The table below lists the mean nearest-neighbour distance and formation energy of 10 crystals of three elements, calculated with PET-MAD-S 1.6 in UPET 0.3.1. Note on the mean atomic mass: it follows from the composition and is not an output of the calculations.

```
crystal       structure  mean atomic mass (u)  mean nearest-neighbour distance (Å)  formation energy (eV/atom)
Ga2CS              R-3m                    46                               2.2766                      0.1913
ZrTiSi4            Pmmn                    42                               2.5266                     -0.5941
Sn2Sb2Te5            Cm                   124                               2.9653                     -0.1772
Si2GeN4          P2_1/m                    26                               1.7436                     -0.9310
LiBiSe2            P4mm                    93                               2.6866                     -0.7637
GaAgTe2          I4/mcm                   108                               2.8079                     -0.1464
HfTiC               R3m                    79                               2.1666                     -0.7297
Mg4CdS5             R3m                    37                               2.4598                     -1.5055
Ga2In3N5           C2/m                    55                               2.1360                      0.0123
ZrPtGe     half-Heusler                   120                               2.6733                     -1.1006
```

On the whole, the mean nearest-neighbour distance tends to rise with the mean atomic mass. For HfTiC and ZrTiSi4 the pattern is reversed: HfTiC has the higher mean atomic mass (79 u vs 42 u) but the smaller mean nearest-neighbour distance (2.1666 Å vs 2.5266 Å).